**Table of Poisson's ratio and maximum zone-centre phonon frequency without LO shift: crystals that contain nitrogen**

This table holds Poisson's ratio and maximum zone-centre phonon frequency without LO shift of 15 crystals that contain nitrogen. Each value is a SevenNet-l3i5 result from SevenNet 0.13.0.

| crystal | Poisson's ratio | max. phonon at Γ, no LO shift (cm⁻¹) |
|---|---|---|
| YTi3N (Pm-3m) | 0.3949 | 170.5 |
| GaInAsN (P3m1) | 0.3359 | 399.4 |
| AlIn2P2N (Imm2) | 0.3388 | 442.0 |
| HfTiCr2N2 (Pm) | 0.3538 | 517.4 |
| V4CN3 (Pm-3m) | 0.4006 | 525.8 |
| Zr2HfVN4 (Pmm2) | 0.3144 | 528.8 |
| TiMo3N4 (P2/m) | 0.3296 | 533.6 |
| Hf3Ti5N8 (P4mm) | 0.2859 | 567.2 |
| Sc5InN6 (Cmmm) | 0.2420 | 592.3 |
| YSc2N3 (I4/mmm) | 0.2133 | 600.8 |
| AlGa5AsN5 (Cm) | 0.3013 | 613.5 |
| Ti4AlN5 (R-3m) | 0.2853 | 657.1 |
| Zr2Hf3C4N (R3m) | 0.2375 | 660.6 |
| YAl2InN4 (P2/m) | 0.3032 | 672.3 |
| Hf2Ta3NbN6 (P-6m2) | 0.2959 | 711.3 |

Poisson's ratio and maximum zone-centre phonon frequency without LO shift tend to move in opposite directions. A higher Poisson's ratio usually comes with a lower maximum zone-centre phonon frequency without LO shift. The tendency does not always hold. For YAl2InN4, the Poisson's ratio is higher than for Sc5InN6 (0.3032 against 0.2420), and still its maximum zone-centre phonon frequency without LO shift is higher (672.3 cm⁻¹ against 592.3 cm⁻¹). Also against the tendency: Hf2Ta3NbN6 has a higher Poisson's ratio than YSc2N3 (0.2959 and 0.2133), while its maximum zone-centre phonon frequency without LO shift is higher (711.3 cm⁻¹ and 600.8 cm⁻¹). The Poisson's ratio of YTi3N (0.3949) hardly differs from that of V4CN3 (0.4006). Their maximum zone-centre phonon frequency without LO shift, at 170.5 cm⁻¹ and 525.8 cm⁻¹, differs a good deal. The maximum zone-centre phonon frequency without LO shift ranges from 170.5 cm⁻¹ for YTi3N to 711.3 cm⁻¹ for Hf2Ta3NbN6.